The table lists the density and Poisson's ratio of 15 crystals of space group Imma. All values were calculated with PET-OMAD-S in UPET.

```
crystal,density (g/cm³),Poisson's ratio
Mg3ZnTeSe3,4.906,0.25
Pb2SeS,8.055,0.30
AlCuIr,12.177,0.33
K2Li2TeS,2.751,0.23
ZrSnS4,4.082,0.23
HfSnS4,5.195,0.23
Cd2AgCCl,7.084,0.35
AlGaH6,1.765,0.13
TiVRe,10.460,0.36
CsKPdCl4,3.078,0.25
TiCoCuO4,5.660,0.37
InRuPb,10.638,0.34
ZrNbW,10.809,0.38
Cd3SnTe4,7.217,0.30
Ge2SnN4,6.883,0.26
```

At the top of the range in Poisson's ratio stands ZrNbW, with 0.38. At the bottom stands AlGaH6, with 0.13. A tendency is seen between Poisson's ratio and density. Where the Poisson's ratio is higher, the density is mostly higher too. TiCoCuO4 is an exception. Its Poisson's ratio is higher than that of Pb2SeS (0.37 against 0.30). Yet its density, 5.660 g/cm³, is lower than that of Pb2SeS, 8.055 g/cm³.